### Computed volume per atom, lattice parameter c and band gap for crystals of space group I-42m

This table covers 7 crystals of space group I-42m. For each crystal it gives the volume per atom, lattice parameter c and band gap. The values come from calculations with MN15 in VASP.

| crystal | volume per atom (Å³) | c (Å) | band gap (eV) |
|---|---|---|---|
| LiAlCd2Se4 | 25.7 | 11.302 | 3.82 |
| AlCd2AgSe4 | 26.3 | 11.416 | 3.08 |
| AlCd2AuSe4 | 26.1 | 11.612 | 2.55 |
| MgCu2GeTe4 | 28.5 | 11.881 | 2.37 |
| CdCu2GeTe4 | 28.5 | 11.957 | 2.01 |
| ZnCu2GeTe4 | 27.3 | 12.065 | 1.88 |
| Cu2HgGeTe4 | 28.5 | 11.975 | 1.63 |

The lattice parameter c ranges from 11.302 Å for LiAlCd2Se4 to 12.065 Å for ZnCu2GeTe4. The band gap and the lattice parameter c tend to move in opposite directions. There may be exceptions. Compare ZnCu2GeTe4 with Cu2HgGeTe4. ZnCu2GeTe4 has a band gap of 1.88 eV, Cu2HgGeTe4 one of 1.63 eV. Still, ZnCu2GeTe4 has a larger lattice parameter c, with 12.065 Å against 11.975 Å. Split the table into two groups. The 4 crystals that contain copper have a mean lattice parameter c of 11.970 Å. The rest have a mean of 11.443 Å.